**Calculated maximum gap near the Fermi level and change in volume per atom of aluminium-doped crystals**

This table contains maximum gap near the Fermi level and change in volume per atom of 7 aluminium-doped crystals. The values come from r2SCAN calculations run in VASP.

```
crystal,crystal structure,defect,max. gap near the Fermi level (eV),change in volume (%)
Si3Sn,P-4m2,"Al-doped, cell of 32 atoms",0.37,-1.1
Cd2HgSeS2,P3m1,"Al-doped, cell of 24 atoms",0.82,-0.9
YGa2N3,P3m1,"Al-doped, cell of 24 atoms",1.81,-0.8
Ga2InN3,P6_3mc,"Al-doped, cell of 36 atoms",0.99,-0.5
MgZn2O3,R3,"Al-doped, cell of 24 atoms",1.90,0.1
Mg4SiSnO8,F-43m,"Al-doped, cell of 28 atoms",3.50,0.4
ZnCd3Se4,P-43m,"Al-doped, cell of 32 atoms",1.16,1.2
```

Al-doped Mg4SiSnO8 has the largest maximum gap near the Fermi level, at 3.50 eV. Al-doped Si3Sn has the smallest, at 0.37 eV. A larger change in volume per atom mostly goes with a larger maximum gap near the Fermi level in this table. Al-doped ZnCd3Se4 and Al-doped MgZn2O3 do not follow this tendency. Al-doped ZnCd3Se4 has the larger change in volume per atom (1.2 % against 0.1 %), but its maximum gap near the Fermi level is smaller (1.16 eV against 1.90 eV).